# Calculated change in volume per atom, gap between filled and empty levels and substitution energy for tellurium-doped crystals

Below you find the change in volume per atom, gap between filled and empty levels and substitution energy of 9 tellurium-doped crystals. None of these values were measured. They were calculated with r2SCAN+rVV10 in the unnamed plane-wave code.

| crystal | crystal structure | defect | change in volume (%) | gap between filled and empty levels (eV) | substitution energy (eV) |
|---|---|---|---|---|---|
| CaF2 | fluorite | Te-doped, cell of 24 atoms | 4.9 | 1.756 | 10.36 |
| SiC | P3m1 | Te-doped, cell of 40 atoms | 2.8 | 0.000 | 7.57 |
| GaN | wurtzite | Te-doped, cell of 36 atoms | 3.2 | 0.000 | 7.14 |
| BiFeO3 | R3c | Te-doped, cell of 40 atoms | 3.0 | 0.000 | 4.06 |
| SrHBr | P4/nmm | Te-doped, cell of 48 atoms | 1.2 | 0.705 | 3.31 |
| SnS2 | P6_3mc | Te-doped, cell of 54 atoms | 0.4 | 1.111 | 1.89 |
| GaP | zinc blende | Te-doped, cell of 54 atoms | 1.2 | 0.000 | 1.78 |
| ScZrAgSe4 | Imma | Te-doped, cell of 56 atoms | 0.7 | 0.437 | 0.90 |
| In2SbAs | P-4m2 | Te-doped, cell of 32 atoms | 2.3 | 0.000 | 0.33 |

- Let us start with the change in volume per atom. Te-doped CaF2 has the largest change in volume per atom in the table, at 4.9 %. Te-doped SnS2 has the smallest, at 0.4 %.
- A pattern appears when we sort by change in volume per atom. As the change in volume per atom becomes larger, the substitution energy mostly becomes higher. Some crystals may break the pattern.
- Take Te-doped In2SbAs and Te-doped SnS2 as a counterexample. Their change in volume per atom values are 2.3 % and 0.4 %. Their substitution energy values are 0.33 eV and 1.89 eV. So Te-doped In2SbAs has the larger change in volume per atom, but its substitution energy is lower.